Films with (11-20) faces that contain phosphorus: surface energy and ionisation energy from calculations

What you see in the table are the surface energy and ionisation energy of 15 films with (11-20) faces that contain phosphorus, calculated with PBEsol using VASP.

```json
[
  {"crystal": "Al2GaInP4(11-20)", "crystal structure": "R3m", "film": "3.9 Å", "surface energy (J/m²)": 0.691, "ionisation energy (eV)": 5.78},
  {"crystal": "Al3As2P(11-20)", "crystal structure": "P3m1", "film": "7.9 Å", "surface energy (J/m²)": 0.840, "ionisation energy (eV)": 5.50},
  {"crystal": "Al3In2AsP4(11-20)", "crystal structure": "R3m", "film": "6.0 Å", "surface energy (J/m²)": 0.840, "ionisation energy (eV)": 5.49},
  {"crystal": "Al2AsP(11-20)", "crystal structure": "R3m", "film": "17.8 Å", "surface energy (J/m²)": 0.884, "ionisation energy (eV)": 5.47},
  {"crystal": "ScP(11-20)", "crystal structure": "P6_3/mmc", "film": "3.7 Å", "surface energy (J/m²)": 1.256, "ionisation energy (eV)": 5.34},
  {"crystal": "AlGaAsP(11-20)", "crystal structure": "P3m1", "film": "9.8 Å", "surface energy (J/m²)": 0.734, "ionisation energy (eV)": 5.34},
  {"crystal": "Hg2PBr(11-20)", "crystal structure": "R3m", "film": "8.6 Å", "surface energy (J/m²)": 0.097, "ionisation energy (eV)": 5.32},
  {"crystal": "AlGa2Sb2P(11-20)", "crystal structure": "P3m1", "film": "4.2 Å", "surface energy (J/m²)": 0.469, "ionisation energy (eV)": 5.21},
  {"crystal": "In5SbAs3P(11-20)", "crystal structure": "R3m", "film": "4.3 Å", "surface energy (J/m²)": 0.423, "ionisation energy (eV)": 5.10},
  {"crystal": "Ga4SbAsP2(11-20)", "crystal structure": "R3m", "film": "6.0 Å", "surface energy (J/m²)": 0.684, "ionisation energy (eV)": 5.08},
  {"crystal": "AlInSbP(11-20)", "crystal structure": "R3m", "film": "6.3 Å", "surface energy (J/m²)": 0.495, "ionisation energy (eV)": 5.00},
  {"crystal": "In2SbP(11-20)", "crystal structure": "P3m1", "film": "8.7 Å", "surface energy (J/m²)": 0.375, "ionisation energy (eV)": 4.97},
  {"crystal": "GaInSbP(11-20)", "crystal structure": "R3m", "film": "6.3 Å", "surface energy (J/m²)": 0.427, "ionisation energy (eV)": 4.90},
  {"crystal": "GaTlAsP(11-20)", "crystal structure": "P3m1", "film": "10.2 Å", "surface energy (J/m²)": 0.326, "ionisation energy (eV)": 4.88},
  {"crystal": "Na4HgP2(11-20)", "crystal structure": "R-3m", "film": "12.4 Å", "surface energy (J/m²)": 0.410, "ionisation energy (eV)": 3.55}
]
```

The ionisation energy spans from 3.55 eV for Na4HgP2(11-20) up to 5.78 eV for Al2GaInP4(11-20). The surface energy and the ionisation energy mostly go up together here. Where the surface energy is higher, the ionisation energy is usually higher too.

Not every pair fits. For GaInSbP(11-20) the surface energy is 0.427 J/m² and for Hg2PBr(11-20) it is 0.097 J/m², so GaInSbP(11-20) is ahead there. Its ionisation energy, however, is lower: 4.90 eV for GaInSbP(11-20), 5.32 eV for Hg2PBr(11-20). There is a further exception when you compare ScP(11-20) with Al2GaInP4(11-20). The surface energy of ScP(11-20) is higher (1.256 J/m² versus 0.691 J/m²). Its ionisation energy is nevertheless lower, 5.34 eV against 5.78 eV for Al2GaInP4(11-20). The 7 crystals that contain aluminium have a mean ionisation energy of 5.40 eV. For the rest, the mean is 4.89 eV.